Calculated values of elastic constant C33 and density for a set of crystals that contain oxygen

We ran PET-OMAD-S+D3(BJ) calculations in UPET for 10 crystals that contain oxygen, and the table shows the resulting elastic constant C33 and density. The mean atomic mass is not a calculated result. It follows directly from the formula.

| crystal | structure | C33 (GPa) | density (g/cm³) | mean atomic mass (u) |
|---|---|---|---|---|
| SrNiO3 | P6_3mc | 207.33 | 5.6 | 38.86 |
| TiO2 | P4_2/mnm | 483.21 | 4.4 | 26.62 |
| SnO2 | rutile | 399.13 | 6.9 | 50.24 |
| TiO2 | rutile | 483.59 | 4.4 | 26.62 |
| GaBiTeO6 | P312 | 169.12 | 7.2 | 55.81 |
| LiTaO3 | P4/mbm | 536.91 | 7.1 | 47.18 |
| HfO2 | P4_2/nmc | 321.29 | 10.9 | 70.16 |
| SnO2 | P4_2/mnm | 398.96 | 6.9 | 50.24 |
| Si3GeO8 | R-3 | 567.30 | 5.2 | 23.74 |
| GeSn3O8 | R-3 | 414.69 | 7.4 | 46.40 |

- If you sort by elastic constant C33, Si3GeO8 comes out on top with 567.30 GPa, while GaBiTeO6 sits at the bottom with 169.12 GPa.
- Crystals with a higher elastic constant C33 tend to have a lower mean atomic mass, though not in every case.
- The trend does not hold for SnO2 (rutile) and SrNiO3. SnO2 (rutile) has a higher elastic constant C33 than SrNiO3 (399.13 GPa and 207.33 GPa). Its mean atomic mass of 50.24 u is still higher than the 38.86 u of SrNiO3.